### Calculated volume per atom and density for crystals that contain tellurium

The volume per atom and density shown for the following 16 crystals that contain tellurium were obtained by calculation, with HSE06 as the method and the unnamed code as the code.

```
crystal             volume per atom (Å³)  density (g/cm³)
Sc6TeO12 (R-3)                     11.32             4.55
ZrTe (NiAs type)                   23.54             7.72
In3Ag3TeSe5 (Cm)                   23.65             6.97
LiAl3Ag2Te6 (P31m)                 26.76             5.53
Cu2GeTe3 (Cm)                      27.18             5.93
GeSn2Te2Se2 (C2/m)                 27.99             6.13
Al4GeSb2Te (I-42m)                 28.09             4.08
AuSbTe (C2/c)                      28.32             8.72
MgCu2GeTe4 (I-42m)                 28.66             5.32
YTe (WC type)                      29.27             6.14
LiAlTe2 (I-42d)                    29.96             4.01
Mg2GaAgTe4 (I-42m)                 32.35             4.73
ZnCd4Te4Se (I-4m2)                 32.72             5.60
GaAgHg2Te4 (I-42m)                 33.06             6.84
MnCd4Te4Se (R3m)                   33.51             5.42
Lu4GeSnTe2 (I-4)                   38.13             6.24
```

Knowing the volume per atom of a crystal here says little about its density. Density equals mean atomic mass over volume per atom. When these are given in u and Å³, the factor 1.6605 converts the result to g/cm³. Of all entries, LiAlTe2 shows the lowest density, 4.01 g/cm³, while AuSbTe shows the highest, 8.72 g/cm³.